### The minimum direct gap and formation energy of crystals of space group Immm

We calculated the minimum direct gap and formation energy of 10 crystals of space group Immm with PBEsol in Quantum ESPRESSO, and the results are listed below. The mean atomic mass is included for reference and follows from the formula alone.

| crystal | mean atomic mass (u) | minimum direct gap (eV) | formation energy (eV/atom) |
|---|---|---|---|
| Mg3Zn2Se5 | 59.9 | 0.4 | -0.903 |
| Mg5Zn2Se7 | 57.5 | 0.6 | -1.004 |
| Li2PdSe2 | 55.6 | 1.0 | -0.767 |
| YGa2N3 | 45.1 | 1.0 | -0.651 |
| BaS2 | 67.2 | 1.2 | -1.453 |
| Mg5Se4S | 46.9 | 1.8 | -1.301 |
| Hf3SnO8 | 65.2 | 2.7 | -3.130 |
| Mg4CdO5 | 29.0 | 2.8 | -2.383 |
| MgZnCd2F8 | 38.9 | 3.5 | -2.508 |
| Ca2MgF6 | 24.3 | 6.8 | -3.754 |

- A larger minimum direct gap mostly goes with a lower formation energy in this table, although the trend is not strict.
- Not all crystals follow this pattern. The minimum direct gap is larger for YGa2N3 (1.0 eV) than for Mg3Zn2Se5 (0.4 eV), whereas the formation energy of YGa2N3 (-0.651 eV/atom) is higher than that of Mg3Zn2Se5 (-0.903 eV/atom).
- On average, the minimum direct gap is 0.9 eV for the 4 crystals that contain selenium and 3.0 eV for the rest.
- Looking down the minimum direct gap column, the largest value belongs to Ca2MgF6 (6.8 eV) and the smallest to Mg3Zn2Se5 (0.4 eV).